Listed below are 16 crystals that contain selenium with their volume per atom and formation energy, all calculated with vdW-DF-C09 using SIESTA.

```
crystal,structure,volume per atom (Å³),formation energy (eV/atom)
BiSe,wurtzite,31.0,-0.005
Cu3AsSe4,I-42m,22.1,-0.013
GeSbAsSe4,R3m,23.6,-0.078
GeBiSbSe4,I-4m2,27.2,-0.219
PdSe2,Pa-3,20.1,-0.255
InSb3Se6,R3m,26.5,-0.363
GaSe,rock salt,20.9,-0.460
Ga2Se3,R-3m,21.7,-0.491
TaVSe5,P-1,21.6,-0.515
CdSe,rock salt,22.6,-0.519
TaSnSe4,P2/m,24.6,-0.572
SnPbSeS,Amm2,25.9,-0.631
CsKZnSe2,P-4m2,31.7,-0.670
TiSn2Se2S4,C2/m,22.6,-0.763
Ti2Se3S,P-3m1,20.2,-1.350
CsLaSe2,R-3m,34.9,-1.958
```

The highest formation energy in the table belongs to BiSe, at −0.005 eV/atom, and the lowest to CsLaSe2, at −1.958 eV/atom. The formation energy and the volume per atom appear unrelated across these crystals. Crystals that contain sulfur, 3 in number, have a mean formation energy of −0.915 eV/atom, while the rest average −0.471 eV/atom.